The table lists the band gap, mean nearest-neighbour distance and density of 11 crystals of space group Cm that contain sulfur, calculated with PBE in VASP 6.6.1. Unlike the other columns, the mean atomic mass was derived from the chemical formula rather than from the calculations.

| crystal | mean atomic mass (u) | band gap (eV) | mean nearest-neighbour distance (Å) | density (g/cm³) |
|---|---|---|---|---|
| LiGaSeS | 47 | 0.17 | 2.319 | 3.50 |
| Li2TiCu2S4 | 35 | 1.53 | 2.324 | 3.10 |
| Cu2AuAsSeS3 | 72 | 0.00 | 2.343 | 5.69 |
| MgZn5S6 | 45 | 2.20 | 2.364 | 3.64 |
| MgZnS2 | 38 | 2.71 | 2.386 | 2.95 |
| Mg3ZnSeS3 | 39 | 2.52 | 2.429 | 2.80 |
| Al4TeSe2S | 53 | 0.00 | 2.510 | 3.51 |
| ZnHgTeS | 106 | 0.00 | 2.569 | 6.30 |
| Hg2SeS | 128 | 0.00 | 2.630 | 7.36 |
| Pt2Pb3SeS4 | 122 | 0.00 | 2.676 | 8.79 |
| Na2Bi2TeS3 | 86 | 1.12 | 2.871 | 5.35 |

The band gap tended to be smaller where the mean atomic mass was higher, with some exceptions. An exception was Mg3ZnSeS3, whose mean atomic mass of 39 u exceeded the 35 u of Li2TiCu2S4, while its band gap of 2.52 eV was larger than the 1.53 eV of Li2TiCu2S4. The 3 crystals that contain magnesium had a mean band gap of 2.48 eV, compared with 0.35 eV for the remainder.